Overview of the calculated volume per atom and effective hole mass of crystals that contain sulfur

The table lists the calculated volume per atom and effective hole mass of 13 crystals that contain sulfur. All values were obtained with PBE+D3(BJ) in VASP.

```
crystal             volume per atom (Å³)  hole mass (mₑ)
Mo2TeS3 (P3m1)                     18.76            0.92
Zn4S3O (Cm)                        17.45            0.39
SiS2 (P4_2/nmc)                    20.45            0.97
Bi3SbTe3SeS2 (Cm)                  29.76            0.22
GaS (R-3m)                         21.50            0.39
ScSbS3 (C2/m)                      20.81            1.14
Ga8Se5S3 (P3m1)                    23.25            0.28
Al2Ga4Se3S3 (Cm)                   22.95            0.39
Ga2In6Se5S3 (P3m1)                 26.86            0.18
Ga4Se3S (Cm)                       23.70            0.26
Al4TeSeS2 (R3m)                    24.24            0.30
Hf4Se5S3 (Cm)                      23.35            0.31
HfSeS (C2/m)                       22.94            0.28
```

The volume per atom is largest for Bi3SbTe3SeS2 (29.76 Å³) and smallest for Zn4S3O (17.45 Å³). The effective hole masses and volumes per atom in the table are broadly anticorrelated: crystals with a larger effective hole mass mostly show a smaller volume per atom. One deviation from the trend is found when ScSbS3 is compared with Zn4S3O: with a larger effective hole mass (1.14 mₑ against 0.39 mₑ), ScSbS3 nevertheless has a volume per atom that is larger (20.81 Å³ against 17.45 Å³). The mean volume per atom amounts to 24.63 Å³ for the 8 crystals that contain selenium and to 19.79 Å³ for all other crystals in the table.